### Computed energy above the bulk, band gap and layer spacing of sheets that contain tin

For 11 sheets that contain tin, the energy above the bulk, band gap and layer spacing were calculated with LDA in CP2K 2026.2 and collected in the table below.

```
crystal         form  energy above the bulk (J/m²)  band gap (eV)  layer spacing (Å)
SnF4        3 layers                         0.522          3.453             3.7278
ZrSnSe4     2 layers                         0.231          0.000             6.0124
SnSe2       4 layers                         0.220          0.419             5.8857
ZnSn3O4     3 layers                         0.366          0.705             4.6701
ZrSnSe3S    2 layers                         0.227          0.572             5.9854
TiSn2S6     2 layers                         0.237          0.380             5.5724
GeSn3Se8    2 layers                         0.240          0.264             5.7950
TiSn2Se2S4  2 layers                         0.229          0.000             5.7177
SnO2        2 layers                         0.316          2.152             4.1936
ZrSnS4      2 layers                         0.265          0.000             5.6489
TiSn4S10    2 layers                         0.258          0.493             5.5643
```

Where the energy above the bulk was higher, the layer spacing was mostly smaller. Not every pair followed it. ZrSnSe4 had a higher energy above the bulk than SnSe2 (0.231 J/m² against 0.220 J/m²), but a layer spacing of 6.0124 Å, which was larger than the 5.8857 Å of SnSe2.